### Crystals that contain nitrogen, band gaps

We calculated band gaps for 9 crystals that contain nitrogen with revPBE+D3(BJ), running GPAW 26.7.0. The values follow. The structures used here had been relaxed with PBEsol. Mean atomic mass needs no calculation and is derived from the formula. Calculations of this kind do not establish that all of these crystals can be made. Some exist only on paper.

\begin{tabular}{lrrr}
\hline
crystal & structure & band gap (eV) & mean atomic mass (u) \\
\hline
Al4AsPN2 & Pm & 0.0 & 30.2 \\
Ga4AsPN2 & Pm & 0.0 & 51.6 \\
Al2Ga2AsPN2 & P1 & 0.0 & 40.9 \\
GaAl3N4 & Pm & 3.6 & 25.8 \\
Al4GaInN6 & Cm & 2.2 & 31.4 \\
AlGaIn2N4 & Cm & 1.0 & 47.8 \\
In3SbAsN & P3m1 & 0.0 & 92.5 \\
GaAlN2 & P3m1 & 3.0 & 31.2 \\
Al2GaN3 & Cmc2\_1 & 3.4 & 27.6 \\
\hline
\end{tabular}

The band gap averages 0.0 eV among the 4 crystals that contain arsenic and 2.6 eV among the rest. Crystals with a larger band gap mostly have a lower mean atomic mass. An exception is AlGaIn2N4. Its band gap, 1.0 eV, is larger than that of Al4AsPN2, 0.0 eV, but its mean atomic mass, 47.8 u, is higher than the 30.2 u of Al4AsPN2.